Point defects in crystals that contain magnesium: defect formation energy, maximum shift of a host atom and outward shift of the neighbours

Listed below are 7 point defects in crystals that contain magnesium. For each, the defect formation energy, maximum shift of a host atom and outward shift of the neighbours were obtained by calculation with r2SCAN in VASP 6.6.1.

| crystal | crystal structure | defect | defect formation energy (eV) | max. shift of a host atom (Å) | mean outward shift of neighbours (Å) |
|---|---|---|---|---|---|
| LuMg | CsCl type | Lu vacancy, cell of 31 atoms | 1.5 | 0.1 | -0.141 |
| MgCr2O4 | spinel | Mg vacancy, cell of 27 atoms | 6.6 | 0.1 | 0.135 |
| MgPb3S4 | R-3m | S vacancy (next to 6 Pb), cell of 31 atoms | 2.3 | 0.1 | -0.089 |
| LiMgAs | half-Heusler | Li-on-Mg antisite, cell of 48 atoms | 0.9 | 0.1 | 0.022 |
| MgNi4O8 | R-3m | Ni vacancy (site 2 of 2), cell of 25 atoms | 5.9 | 0.1 | 0.057 |
| Mg2Sc | P6_3/mmc | Mg vacancy, cell of 23 atoms | 1.3 | 0.0 | -0.003 |
| Mg4ZnO5 | R-3m | Zn-on-Mg antisite (site 2 of 2), cell of 40 atoms | 2.9 | 0.0 | 0.028 |

The largest outward shift of the neighbours in the table belongs to the Mg vacancy in MgCr2O4, with 0.135 Å, and the smallest to the Lu vacancy in LuMg, with -0.141 Å. A higher defect formation energy goes, as a rule, with a larger outward shift of the neighbours. An exception is the Lu vacancy in LuMg compared with the Li-on-Mg antisite in LiMgAs. Although the Lu vacancy in LuMg has the higher defect formation energy, 1.5 eV against 0.9 eV, its outward shift of the neighbours of -0.141 Å is smaller than the 0.022 Å of the Li-on-Mg antisite in LiMgAs. The 3 crystals that contain oxygen have a mean outward shift of the neighbours of 0.073 Å. For the remaining crystals the mean is -0.053 Å.

All defects considered are neutral. Their energies are given for exchange of atoms with the pure elements.